# Table of volume per atom, minimum direct gap and density for crystals of space group P3m1

What follows are calculated volume per atom, minimum direct gap and density for 15 crystals of space group P3m1. I did the calculations in VASP 6.6.1 at the LDA level. The column with the mean atomic mass is taken from the formula, not from the calculations.

| crystal | volume per atom (Å³) | minimum direct gap (eV) | density (g/cm³) | mean atomic mass (u) |
|---|---|---|---|---|
| Zn3TeS2 | 21.32 | 0.2 | 5.03 | 65 |
| Sc2InN3 | 14.27 | 1.8 | 4.79 | 41 |
| MgZn2CdO4 | 12.44 | 0.6 | 5.53 | 41 |
| GaIn2P3 | 23.06 | 0.6 | 4.71 | 65 |
| B3SbAsP | 14.10 | 1.5 | 5.11 | 43 |
| Zn5CdTe6 | 28.05 | 1.0 | 5.94 | 100 |
| BeCdSeS | 20.12 | 1.8 | 4.80 | 58 |
| Al2GaAs3 | 22.36 | 1.1 | 4.31 | 58 |
| MgCdTe2 | 32.82 | 1.3 | 4.96 | 98 |
| ScGe2SbSe5 | 22.77 | 0.6 | 5.73 | 79 |
| Al2Ga2Se3S | 22.96 | 1.5 | 4.18 | 58 |
| Si3Ge | 20.30 | 0.6 | 3.21 | 39 |
| Ga3InSe3S | 23.88 | 0.8 | 5.15 | 74 |
| CuSbPCl | 19.88 | 0.8 | 5.26 | 63 |
| GaAl3N4 | 10.48 | 3.5 | 4.09 | 26 |

I get the largest volume per atom for MgCdTe2 (32.82 Å³) and the smallest volume per atom for GaAl3N4 (10.48 Å³). Where the volume per atom is larger, the mean atomic mass is mostly higher as well. Compare Al2Ga2Se3S with Zn3TeS2. The volume per atom of Al2Ga2Se3S is 22.96 Å³, that of Zn3TeS2 21.32 Å³, but the mean atomic mass of Al2Ga2Se3S, 58 u, is lower than that of Zn3TeS2, 65 u. I averaged the volume per atom separately: 27.40 Å³ for the 3 crystals that contain tellurium, and 18.88 Å³ for the rest.